Crystals that contain selenium: volume per atom and Poisson's ratio

The table below lists volume per atom and Poisson's ratio for 13 crystals that contain selenium. All values are calculated, using PET-OMat-S in UPET.

\begin{tabular}{lrr}
\hline
crystal & volume per atom (Å³) & Poisson's ratio \\
\hline
NiSe (zinc blende) & 18.8 & 0.46 \\
AlInAg2Se4 (Pm) & 27.6 & 0.36 \\
GaCuSeS (P3m1) & 21.3 & 0.35 \\
CdHgSeS (Ima2) & 28.4 & 0.35 \\
Fe2TeSe (R-3m) & 16.5 & 0.35 \\
BaAg2Se2 (I4/mmm) & 25.6 & 0.34 \\
MgZnCd2Te3Se (Pm) & 32.3 & 0.32 \\
SrTiMnSe4 (Imma) & 26.4 & 0.32 \\
Zn3Hg2Se3S2 (R3m) & 24.9 & 0.32 \\
Al2CuPSe2 (I-4m2) & 21.7 & 0.29 \\
Al4SeS3 (Pm) & 24.5 & 0.26 \\
LiCrSeS (Cm) & 17.2 & 0.26 \\
NaBiSe2 (Imma) & 27.0 & 0.24 \\
\hline
\end{tabular}

For Poisson's ratio, NiSe is at the top with 0.46. NaBiSe2 is at the bottom with 0.24. I see no clear link between Poisson's ratio and volume per atom in this table.